For 9 crystals of space group Cmcm that contain oxygen I have put together the band gaps below. None of these numbers are measured. They come from PBEsol calculations run in SIESTA 5.4.2. Before these calculations, the structures were relaxed with r2SCAN, which is a different method from the one used for the values here. I should add that the mean atomic mass was not calculated in the runs. You get it from the formula alone.

| crystal | mean atomic mass (u) | band gap (eV) |
|---|---|---|
| MgHf2O5 | 57.66 | 4.9 |
| Y2HfO5 | 54.54 | 4.2 |
| Al2O3 | 20.39 | 4.6 |
| CdSO4 | 34.74 | 3.0 |
| BaSrZrO4 | 54.31 | 3.1 |
| SiO2 | 20.03 | 6.3 |
| La3NbO7 | 56.51 | 2.9 |
| NaNbO3 | 32.78 | 1.7 |
| Hf2ZnO5 | 62.79 | 4.1 |

In this table the band gap and the mean atomic mass show no clear relation to each other. SiO2 has the largest band gap in the table, at 6.3 eV. The smallest band gap belongs to NaNbO3, at 1.7 eV.